Using SIESTA and the LDA+U method, we computed the density and mean nearest-neighbour distance for 9 crystals that contain bismuth, and the table gathers them in one place.

| crystal | structure | density (g/cm³) | mean nearest-neighbour distance (Å) |
|---|---|---|---|
| NbBiO4 | I4_1/amd | 6.5 | 1.9317 |
| LiV4BiO12 | P-1 | 5.0 | 1.7884 |
| CuBiO2 | Immm | 7.9 | 1.9146 |
| CuBiO2 | P2_1/m | 8.3 | 1.9189 |
| TiPbBi2O6 | R3 | 8.8 | 2.0916 |
| Ta3BiN4O4 | Cm | 8.7 | 1.9566 |
| NbVBi2O8 | I-4m2 | 6.4 | 1.8801 |
| BiVO4 | I4_1/a | 7.2 | 1.8458 |
| BiVO4 | I4_1/amd | 6.3 | 1.8272 |

No crystal here exceeds TiPbBi2O6 in density, which reaches 8.8 g/cm³, and none falls below LiV4BiO12, at 5.0 g/cm³. There is a general tendency in the table for a higher density to go along with a larger mean nearest-neighbour distance. One exception is CuBiO2 (Immm). Its density of 7.9 g/cm³ is higher than the 6.5 g/cm³ of NbBiO4, but its mean nearest-neighbour distance, at 1.9146 Å, is smaller than that of NbBiO4, at 1.9317 Å. On average, the density is 6.2 g/cm³ for the 4 crystals that contain vanadium and 8.0 g/cm³ for the remaining ones.